**Results for crystals of space group Pm-3m: volume per atom, minimum optical phonon frequency and density**

The table lists the volume per atom, minimum optical phonon frequency and density of 12 crystals of space group Pm-3m. All values were calculated with PET-MAD-S 1.6 in UPET.

```
crystal   volume per atom (Å³)  min. optical phonon at Γ (cm⁻¹)  density (g/cm³)
Ca3SiO                  20.655                           131.73              2.6
Ca3GeO                  20.833                           118.17              3.3
Ca3SnO                  22.409                           122.67              3.8
YSc3N                   19.852                           155.53              4.0
Sc3InB                  20.570                           119.41              4.2
BaB6                    11.122                           196.80              4.3
Sc3SnB                  20.042                           125.80              4.4
Ti3AlN                  13.971                           219.87              4.4
Ti4C3N                  10.050                           253.88              5.0
Al3InSe4                21.285                            53.41              5.0
Ca3PbO                  22.714                           108.02              5.0
Sc3PbB                  20.386                           110.21              5.7
```

- For Ti4C3N, the minimum optical phonon frequency is 253.88 cm⁻¹. No other crystal here reaches that. At the other end stands Al3InSe4, with 53.41 cm⁻¹.
- Where the volume per atom is larger, the minimum optical phonon frequency is mostly lower.
- Ca3SnO is an exception. Its volume per atom is larger than that of Sc3PbB, 22.409 Å³ against 20.386 Å³. Yet its minimum optical phonon frequency is higher, 122.67 cm⁻¹ against 110.21 cm⁻¹.
- Down the group, the minimum optical phonon frequency shows no steady trend: Ca3SiO 131.73 cm⁻¹, Ca3GeO 118.17 cm⁻¹, Ca3SnO 122.67 cm⁻¹, Ca3PbO 108.02 cm⁻¹.